This table holds mean nearest-neighbour distance and band gap of 13 crystals of space group C2/m, each computed with PBEsol using VASP. PBEsol usually gives band gaps below the measured values.

\begin{tabular}{lrr}
\hline
crystal & mean nearest-neighbour distance (Å) & band gap (eV) \\
\hline
Al5In & 2.8338 & 0.00 \\
La2FeS2O2 & 2.2505 & 0.22 \\
In4Pd & 2.8419 & 0.00 \\
Pb5Se3S2 & 2.9841 & 0.18 \\
Mg4Ni3 & 2.4596 & 0.00 \\
MgZn7O8 & 2.1235 & 1.11 \\
ScBiN2 & 2.2625 & 0.32 \\
ZrHfV4N6 & 2.0330 & 0.00 \\
Ni3Sn4 & 2.5704 & 0.00 \\
Cs2AgAuO2 & 2.3339 & 1.46 \\
AlGaHgSe2 & 2.6946 & 1.13 \\
RbK5Cl6 & 3.1104 & 5.04 \\
ZrPdTe4 & 2.7624 & 0.00 \\
\hline
\end{tabular}

Knowing the band gap of a crystal here says little about its mean nearest-neighbour distance. MgZn7O8 (band gap 1.11 eV, mean nearest-neighbour distance 2.1235 Å) and AlGaHgSe2 (band gap 1.13 eV, mean nearest-neighbour distance 2.6946 Å) match in band gap but not in mean nearest-neighbour distance.